### Calculated values of band gaps for crystals that contain sulfur

We calculate the band gaps of 11 crystals that contain sulfur with PBEsol in FLEUR MaX-R8.1, and the table below gives the results. We relax the crystal structures with r2SCAN before these calculations. We take the mean atomic mass from the formula, not from the calculations.

```
crystal	structure	mean atomic mass (u)	band gap (eV)
Ti5S8	C2/m	38.1	0.00
MgCu2SiS4	I-42m	38.5	1.59
MgMn4S6	R-3	39.7	0.00
Mg2SeS	R-3m	39.9	1.94
Sc2AsS	R-3m	49.2	0.00
Mg2TeS	R-3m	52.1	0.36
RuS2	Pa-3	55.1	0.65
SrSnS3	cubic perovskite	60.5	0.00
YTlS2	R-3m	89.4	1.40
Ag3SI	R3	96.5	0.46
Hg3SeS2	Imm2	124.1	0.00
```

For these crystals, the band gap tells us little about the mean atomic mass: the two show no clear relation.